The table below lists the maximum gap near the Fermi level and maximum atomic spin moment of 9 antimony-doped crystals. All values were calculated with HSE06 in the unnamed code. A separate method, r2SCAN, was used to relax the crystal structures before these calculations were made.

| crystal | crystal structure | defect | max. gap near the Fermi level (eV) | max. spin moment of an atom (μB) |
|---|---|---|---|---|
| Mg2SiO4 | Cmc2_1 | Sb-doped, cell of 42 atoms | 2.69 | 0.15 |
| HfTiPb2O6 | I4mm | Sb-doped, cell of 40 atoms | 2.69 | 0.60 |
| Si3GeO8 | C2 | Sb-doped, cell of 48 atoms | 2.35 | 0.20 |
| MgCN2 | P6_3/mmc | Sb-doped, cell of 72 atoms | 2.34 | 0.31 |
| Sn2O3 | – | Sb-doped, sheet, cell of 30 atoms | 1.20 | 0.19 |
| SrGa2Te2Se2 | Cccm | Sb-doped, cell of 28 atoms | 1.04 | 0.33 |
| Cu2AgPS4 | Pmn2_1 | Sb-doped, cell of 32 atoms | 0.95 | 0.21 |
| Cd5HgSe5S | R3 | Sb-doped, cell of 48 atoms | 0.74 | 0.31 |
| Cu2O | Pn-3m | Sb-doped, cell of 24 atoms | 0.31 | 0.28 |

Knowing the maximum gap near the Fermi level of a crystal here does not say much about its maximum atomic spin moment.